Maximum shift of a host atom and defect formation energy of point defects in crystals that contain aluminium: calculated values

Scope: 13 point defects in crystals that contain aluminium. Quantities: maximum shift of a host atom and defect formation energy. Method: MACE-MPA-0+D3(BJ), run in MACE.

```
crystal	crystal structure	defect	max. shift of a host atom (Å)	defect formation energy (eV)
Y2Sc2AlN5	R3m	Sc vacancy (site 1 of 2), cell of 29 atoms	0.17	9.28
AlN	wurtzite	N interstitial, −0.5% biaxial strain in the (0001) plane, cell of 37 atoms	0.67	3.92
Al3Sb2As	Imm2	Sb vacancy, cell of 29 atoms	0.72	2.73
Ga3AlAs4	P3m1	Al vacancy, cell of 31 atoms	0.26	3.35
AlGaIn2O6	P-6m2	O vacancy (next to 3 Al), cell of 29 atoms	0.19	6.50
AlInAsP	P3m1	In vacancy, cell of 35 atoms	0.58	2.04
Al2O3	C2/m	O vacancy (site 3 of 3), cell of 29 atoms	0.29	8.10
AlGa5As6	C222	As vacancy (next to 4 Ga), cell of 23 atoms	0.49	2.80
ScAlCl6	R3	Cl-on-Al antisite, cell of 32 atoms	0.79	7.51
Al5As4P	R3m	P interstitial, cell of 31 atoms	1.07	2.33
AlGa2As3	P3m1	As-on-Al antisite, cell of 24 atoms	0.07	1.87
AlAuC2N4	C2/m	Al interstitial, cell of 25 atoms	0.34	0.31
Al2Ga3InN6	Cm	N vacancy (next to 2 Al and 2 Ga), cell of 35 atoms	0.22	4.33
```

The extremes of defect formation energy are 9.28 eV for the Sc vacancy in Y2Sc2AlN5 and 0.31 eV for the Al interstitial in AlAuC2N4. The data give no clear link between the defect formation energy and the maximum shift of a host atom. The 6 crystals that contain arsenic have a mean defect formation energy of 2.52 eV. The others average 5.71 eV. All defects are neutral, and defect energies refer to atoms exchanged with the pure elements.